Crystals of space group R3m, with calculated density of states near the Fermi level and Fermi velocity

For 13 crystals of space group R3m we calculated the density of states near the Fermi level and Fermi velocity with PBE+D3(BJ), using Quantum ESPRESSO 7.5, and collected the results in the table below. The mean atomic mass in the table is not a result of the calculations. It follows directly from the formula.

| crystal | mean atomic mass (u) | DOS within 0.2 eV of the Fermi level (states/eV per atom) | mean Fermi velocity (×10⁵ m/s) |
|---|---|---|---|
| InAuNF | 86.2 | 0.333 | 1.9 |
| InCuNF | 52.8 | 0.228 | 1.9 |
| AlAuBrN | 79.5 | 0.453 | 2.9 |
| AlCuBrN | 46.1 | 0.387 | 3.2 |
| ZnSiCS | 34.4 | 0.225 | 3.4 |
| InAuSe2 | 117.4 | 0.215 | 3.5 |
| Hg2BiBr | 172.5 | 0.182 | 3.6 |
| GaAuTeSe | 118.3 | 0.687 | 4.2 |
| SiPbSb2 | 119.7 | 0.308 | 5.4 |
| GaSbAsN | 70.1 | 0.415 | 5.8 |
| InBSbAs | 80.6 | 0.373 | 8.8 |
| InBBiAs | 102.4 | 0.365 | 9.3 |
| HgSiSb2 | 118.0 | 0.250 | 9.4 |

The density of states near the Fermi level ranges from 0.182 states/eV per atom for Hg2BiBr to 0.687 states/eV per atom for GaAuTeSe. In this table the density of states near the Fermi level and the mean atomic mass show no clear relation. On average, the density of states near the Fermi level is 0.422 states/eV per atom for the 4 crystals that contain gold, and 0.304 states/eV per atom for the rest.